## Crystals of four elements and their computed minimum direct gaps

For 8 crystals of four elements I ran DD-PBE0 calculations in VASP 6.6.1. The table shows the resulting minimum direct gaps. All geometries had been relaxed with r2SCAN before I ran these calculations. The mean atomic mass isn't a calculated result. It follows directly from the formula.

| crystal | structure | minimum direct gap (eV) | mean atomic mass (u) |
|---|---|---|---|
| NaMg2AlTe4 | I-42m | 3.37 | 76.1 |
| Mg2AlAgTe4 | I-42m | 2.71 | 86.7 |
| Ca3HfTiO7 | I4mm | 3.97 | 38.2 |
| SrCaZr2O6 | P4/mmm | 5.36 | 40.6 |
| Ba2ZrTiO6 | Fm-3m | 4.09 | 51.0 |
| Ba2HfTiO6 | Fm-3m | 4.21 | 59.7 |
| AlInAsP | R3m | 1.75 | 61.9 |
| Al4SeC2S | I-4 | 2.41 | 30.4 |

SrCaZr2O6 has the largest minimum direct gap in the table at 5.36 eV, and AlInAsP has the smallest minimum direct gap at 1.75 eV. As far as I can tell, the minimum direct gap doesn't follow the mean atomic mass here, in either direction. Averaged over the 4 crystals that contain oxygen, the minimum direct gap is 4.41 eV. For the rest it is 2.56 eV.